Calculated values of the band gap, Poisson's ratio and transverse speed of sound follow for 10 crystals that contain cadmium. The method is PBEsol, and the program is the unnamed code.

| crystal | band gap (eV) | Poisson's ratio | transverse speed of sound (km/s) |
|---|---|---|---|
| HgCdSe2 (Cm) | 0.000 | 0.3709 | 1.459 |
| ZnCd3O4 (Pm-3m) | 0.000 | 0.3493 | 2.541 |
| Cd4S3O (Pm-3m) | 0.000 | 0.3127 | 2.467 |
| ZnCdO2 (P4/mmm) | 0.000 | 0.3485 | 2.673 |
| Zn3CdO4 (Pm-3m) | 0.000 | 0.3450 | 2.864 |
| CdAg2GeTe4 (I-42m) | 0.000 | 0.3631 | 1.526 |
| CdHg2SeS2 (Cmc2_1) | 0.000 | 0.3769 | 1.485 |
| GaCd2AgSe3S (Cm) | 0.463 | 0.3626 | 1.781 |
| CdPbS2 (C2/m) | 0.533 | 0.3140 | 2.016 |
| Mg2CdO3 (P2_1/m) | 1.917 | 0.2660 | 3.898 |

In most cases, a crystal whose Poisson's ratio is higher has a lower transverse speed of sound. Compare ZnCd3O4 with CdPbS2: the Poisson's ratio is 0.3493 and 0.3140, so ZnCd3O4 has the higher Poisson's ratio. The transverse speed of sound of ZnCd3O4 (2.541 km/s) is nevertheless higher than that of CdPbS2 (2.016 km/s). Averaged over the 3 crystals that contain selenium, the Poisson's ratio is 0.3701. Averaged over the others, it is 0.3284. Highest value of Poisson's ratio: CdHg2SeS2, 0.3769. Lowest value: Mg2CdO3, 0.2660. Band gaps calculated with PBEsol are usually smaller than measured ones.